Calculations with PBE, carried out in VASP 6.6.1, give the density and volume per atom of the 17 crystals of space group R-3m that contain fluorine listed below. Unlike the other columns, the mean atomic mass is not calculated but follows directly from the formula.

| crystal | mean atomic mass (u) | density (g/cm³) | volume per atom (Å³) |
|---|---|---|---|
| BeF3 | 16.50 | 1.74 | 15.76 |
| KNaF2 | 25.02 | 2.56 | 16.22 |
| InH2F3 | 28.97 | 3.86 | 12.45 |
| KF | 29.05 | 2.42 | 19.89 |
| KZnF3 | 32.29 | 2.03 | 26.43 |
| CaCdF4 | 38.08 | 4.55 | 13.91 |
| As2F3 | 41.37 | 5.04 | 13.63 |
| Zr2F3 | 47.89 | 4.77 | 16.66 |
| YF | 53.95 | 4.52 | 19.81 |
| Rb2ClF | 56.35 | 3.12 | 30.00 |
| Be2PtF | 58.03 | 9.11 | 10.58 |
| WF3 | 60.21 | 5.61 | 17.81 |
| Y3F2 | 60.94 | 4.89 | 20.69 |
| BaGe3F2 | 65.54 | 4.80 | 22.67 |
| Ta2F | 126.97 | 12.91 | 16.33 |
| Tl3F2 | 130.23 | 9.14 | 23.66 |
| Pb3F2 | 131.92 | 7.87 | 27.85 |

A tendency can be seen for the density to be higher in crystals whose mean atomic mass is higher. Compared with CaCdF4, Rb2ClF has the higher mean atomic mass (56.35 u against 38.08 u). Even so, its density is lower: 3.12 g/cm³ against 4.55 g/cm³.

Despite having heavier atoms, Rb2ClF is less dense than CaCdF4. This follows entirely from the room those atoms occupy: 30.00 Å³ per atom, whereas CaCdF4 needs only 13.91 Å³. In the comparison of BaGe3F2 with Be2PtF, the tendency is broken once more. Here BaGe3F2 has the higher mean atomic mass of the two, at 65.54 u against 58.03 u, whereas its density of 4.80 g/cm³ is lower than the 9.11 g/cm³ of Be2PtF. Since density is mean atomic mass divided by volume per atom, heavier atoms can be offset by a larger volume. This is what happens for BaGe3F2, whose volume per atom is 22.67 Å³ against 10.58 Å³ for Be2PtF, which makes BaGe3F2 the less dense crystal. The 3 crystals that contain potassium have a mean density of 2.34 g/cm³, the others one of 5.85 g/cm³.